Basal-plane product of resistivity and mean free path, formation energy, Drude plasma energy and phonon-limited resistivity at 300 K of crystals that contain tantalum

Below are r2SCAN values of basal-plane product of resistivity and mean free path, formation energy, Drude plasma energy and phonon-limited resistivity at 300 K for 10 crystals that contain tantalum, obtained with the unnamed code.

```
crystal    structure  basal-plane product of resistivity and mean free path (×10⁻¹⁶ Ω m²)  formation energy (eV/atom)  Drude plasma energy (eV)  resistivity from phonons at 300 K (μΩ cm)
TaN            P-62m                                                                 34.7                      −1.355                       3.3                                         11
TiTaVN3          P-6                                                                 28.9                      −1.336                       3.2                                         33
TaAl5            R32                                                                 23.7                      −0.211                       4.0                                         12
Ta2P3          P-6m2                                                                 16.4                      −0.722                       3.2                                        105
ZrTaV2Ge2       P4mm                                                                 15.4                      −0.593                       3.4                                         27
TaVC2          P-3m1                                                                 12.8                      −0.331                       4.4                                         31
TaW2C3         P-6m2                                                                 10.6                      −0.257                       4.1                                         28
TaAl2Rh       P4/mmm                                                                  9.9                      −0.513                       5.4                                         17
TaWMoN3           R3                                                                  7.8                      −0.643                       6.1                                         34
Ta2V          I4/mmm                                                                  4.2                       0.026                       7.1                                         27
```

A higher Drude plasma energy tends to go with a smaller basal-plane product of resistivity and mean free path. One departure: TaN exceeds Ta2P3 in Drude plasma energy (3.3 eV against 3.2 eV), while its basal-plane product of resistivity and mean free path of 34.7 ×10⁻¹⁶ Ω m² is larger than the 16.4 ×10⁻¹⁶ Ω m² of Ta2P3. The basal-plane product of resistivity and mean free path is largest for TaN, at 34.7 ×10⁻¹⁶ Ω m², and smallest for Ta2V, at 4.2 ×10⁻¹⁶ Ω m². Crystals that contain nitrogen (3 in total) average 23.8 ×10⁻¹⁶ Ω m² in basal-plane product of resistivity and mean free path, the others 13.3 ×10⁻¹⁶ Ω m². Some of these crystals exist only on paper, and calculations of this kind do not show whether all can be made.